Calculations with PBEsol in VASP 6.6.1 supplied the density and maximum atomic spin moment for the 10 crystals that contain lead listed here.

| crystal | structure | density (g/cm³) | max. spin moment of an atom (μB) |
|---|---|---|---|
| ErZnPb | half-Heusler | 9.94 | 2.344 |
| SrZrRuPbO6 | I-4 | 7.50 | 1.371 |
| Fe8PbSbAs2 | I4mm | 8.99 | 2.479 |
| YCo2Pb2 | I4/mmm | 10.14 | 0.667 |
| GdRu2Pb2 | I4/mmm | 11.48 | 6.754 |
| TiCo2PbO6 | R3 | 7.38 | 2.328 |
| SrFePbBiO6 | F-43m | 8.11 | 2.411 |
| FePb2TeO6 | Fm-3m | 8.88 | 3.661 |
| ReWPb2O6 | Fm-3m | 11.58 | 0.304 |
| NiMoPb2O6 | Fm-3m | 9.08 | 1.569 |

The density does not appear to follow the maximum atomic spin moment in any recognisable way here. A close match in maximum atomic spin moment does not guarantee a close match in density. ErZnPb and TiCo2PbO6 lie at 2.344 μB and 2.328 μB in the one, yet at 9.94 g/cm³ and 7.38 g/cm³ in the other. The maximum atomic spin moment ranges from 0.304 μB for ReWPb2O6 to 6.754 μB for GdRu2Pb2.

Not every crystal in this list is known to be obtainable, and calculations of this sort cannot decide the question. A few exist only on paper.